# Crystals that contain boron: band gaps

The table below lists the band gaps of 8 crystals that contain boron, calculated with LDA in CP2K. All structures had first been relaxed with a separate method, rev-vdW-DF2. You can get the mean atomic mass from the formula alone, without any calculation of the crystal.

| crystal | structure | mean atomic mass (u) | band gap (eV) |
|---|---|---|---|
| GaBSbN | R3m | 54.1 | 0.0 |
| YAlBN3 | Cmcm | 28.1 | 0.5 |
| InB3P2N2 | P3m1 | 29.7 | 0.0 |
| GaB5P2N4 | Cm | 20.1 | 0.8 |
| AlB2N3 | Fmm2 | 15.1 | 2.2 |
| B2SbN | P3m1 | 39.3 | 0.0 |
| In3B5N8 | Pmm2 | 31.9 | 0.4 |
| InBN2 | Pmm2 | 38.4 | 0.3 |

Compare the mean atomic mass and band gap columns: a higher mean atomic mass tends to go with a smaller band gap. InB3P2N2 and InBN2 break the rule: InBN2 has a higher mean atomic mass (38.4 u against 29.7 u) and still a larger band gap (0.3 eV against 0.0 eV).

Band gaps from LDA usually fall short of measured values.